For 13 films that contain silicon, the ionisation energy, minimum direct gap and surface energy given below were calculated with PBE, using Quantum ESPRESSO.

| crystal | crystal structure | film | ionisation energy (eV) | minimum direct gap (eV) | surface energy (J/m²) |
|---|---|---|---|---|---|
| Si3SnC4(11-20) | R3m | 6.4 Å | 5.2 | 0.7 | 2.075 |
| MgSiN2(100) | Pna2_1 | 13.3 Å | 4.8 | 2.3 | 1.852 |
| SiC(11-20) | P-6m2 | 7.7 Å | 5.2 | 1.0 | 1.772 |
| TiSiC2(10-10) | P6_3mc | 8.3 Å | 3.3 | 0.6 | 1.749 |
| SiGeN2O(010) | Cc | 8.5 Å | 6.6 | 2.3 | 1.733 |
| SiC3(11-20) | R3m | 4.3 Å | 4.7 | 0.5 | 1.621 |
| Si3Pb2C5(100) | C2 | 3.7 Å | 4.0 | 0.5 | 1.256 |
| ZrSiO4(110) | I4_1/amd | 7.1 Å | 7.8 | 4.2 | 1.121 |
| SiO2(100) | P4_2/mnm | 8.5 Å | 8.7 | 4.6 | 1.012 |
| Si3C(11-20) | P3m1 | 3.4 Å | 4.6 | 0.2 | 0.544 |
| HfSiTe4(110) | Cmc2_1 | 7.6 Å | 4.7 | 0.5 | 0.512 |
| SiPb(11-20) | wurtzite | 4.4 Å | 4.8 | 0.5 | 0.479 |
| SnSiO4(100) | P2_1 | 9.3 Å | 8.1 | 2.5 | 0.351 |

The minimum direct gap ranges from 0.2 eV for Si3C(11-20) to 4.6 eV for SiO2(100). A larger minimum direct gap tends to accompany a higher ionisation energy, though not in every case. TiSiC2(10-10) and SiC3(11-20) are one exception. TiSiC2(10-10) has the larger minimum direct gap of the two, 0.6 eV compared with 0.5 eV, while its ionisation energy, 3.3 eV, is lower than that of SiC3(11-20), 4.7 eV. Among the crystals, the 4 that contain oxygen average 3.4 eV in minimum direct gap, against 0.8 eV for the remainder.